Calculations with revPBE+D3(BJ), run in CP2K, provide the density, lattice parameter a and minimum direct gap of the 7 crystals with the wurtzite structure in the table below. The mean atomic mass in the table follows from the formula rather than from the calculations.

| crystal | density (g/cm³) | a (Å) | mean atomic mass (u) | minimum direct gap (eV) |
|---|---|---|---|---|
| BN | 3.542 | 2.532 | 12 | 8.4 |
| BP | 3.126 | 3.138 | 21 | 2.8 |
| BAs | 5.372 | 3.330 | 43 | 2.4 |
| ZnS | 4.210 | 3.778 | 49 | 2.3 |
| ZnSe | 5.344 | 3.977 | 72 | 1.5 |
| CdSe | 5.596 | 4.309 | 96 | 0.7 |
| ZnTe | 5.743 | 4.275 | 96 | 1.4 |

The lattice parameter a ranges from 2.532 Å for BN to 4.309 Å for CdSe. The order by lattice parameter a reverses the order by minimum direct gap for every crystal in the table. The 3 crystals that contain boron have a mean lattice parameter a of 3.000 Å, the others a mean of 4.085 Å.